### Crystals that contain indium compared by maximum lasting d-shell moment and Sommerfeld coefficient

Values for maximum lasting d-shell moment and Sommerfeld coefficient of 13 crystals that contain indium come from PBEsol+DMFT calculations run in w2dynamics. Geometries come from an earlier relaxation with PBEsol. DMFT describes the paramagnet at 600 K. Mean atomic masses are from the formulas, not from the runs.

```
crystal     structure  max. lasting moment of a d shell (μB)  Sommerfeld coefficient γ (mJ/(K²·mol of atoms))  mean atomic mass (u)
InFePb           Ima2                                  1.836                                             15.7                   126
Co3InN          Pm-3m                                  0.508                                              6.4                    61
InNi3        P6_3/mmc                                  0.177                                              6.1                    73
Ti3In           Pm-3n                                  0.254                                              3.9                    65
InCo4Sn2Sb     I4/mmm                                  0.202                                              2.5                    89
Sc2InCo        P4/mmm                                  0.448                                              2.5                    66
In2Co          I4/mcm                                  0.231                                              2.0                    96
InNi4Sn2Sb     I4/mmm                                  0.079                                              1.8                    89
TiIn3C3      P6_3/mmc                                  0.277                                              1.6                    61
In4Ni          I4_1/a                                  0.046                                              1.1                   104
In2Ni2SnSb      P-4m2                                  0.044                                              1.1                    98
In2Rh          I4/mcm                                  0.049                                              1.1                   111
InNi3N          Pm-3m                                  0.013                                              0.8                    61
```

InFePb tops the table in maximum lasting d-shell moment with 1.836 μB, while InNi3N sits at the bottom with 0.013 μB. A larger maximum lasting d-shell moment usually goes with a larger Sommerfeld coefficient. Compare TiIn3C3 and InNi3: the maximum lasting d-shell moment of TiIn3C3 is larger (0.277 μB against 0.177 μB), while its Sommerfeld coefficient is smaller (1.6 mJ/(K²·mol of atoms) against 6.1 mJ/(K²·mol of atoms)).